**Films that contain iron: mean nearest-neighbour distance, work function and surface energy**

The mean nearest-neighbour distance, work function and surface energy listed here for 9 films that contain iron are calculated values. We obtained them with r2SCAN in VASP 6.6.1.

```
crystal,crystal structure,film,mean nearest-neighbour distance (Å),work function (eV),surface energy (J/m²)
FeB2(100),Pnma,11.9 Å,1.804,5.2,2.825
TiFe(110),CsCl type,4.1 Å,2.384,4.3,2.803
TaFeSb(110),half-Heusler,6.2 Å,2.484,4.2,2.230
MnFe(110),CsCl type,5.9 Å,2.464,4.5,2.134
FeS2(100),Pnnm,4.4 Å,2.119,4.8,2.058
FeSi(001),P2_13,6.6 Å,2.305,4.4,2.016
Zr2Fe(101),I4/mcm,10.4 Å,2.556,3.8,1.930
FeSi2(110),fluorite,5.7 Å,2.273,4.8,1.668
GaFe(110),CsCl type,8.1 Å,2.604,4.6,0.652
```

As a rule, the work function is smaller where the mean nearest-neighbour distance is larger. This is a tendency, not a strict law. Compare GaFe(110) with TiFe(110). Although GaFe(110) has the larger mean nearest-neighbour distance (2.604 Å, against 2.384 Å), its work function of 4.6 eV is larger than the 4.3 eV of TiFe(110). The work function ranges from 3.8 eV for Zr2Fe(101) to 5.2 eV for FeB2(100).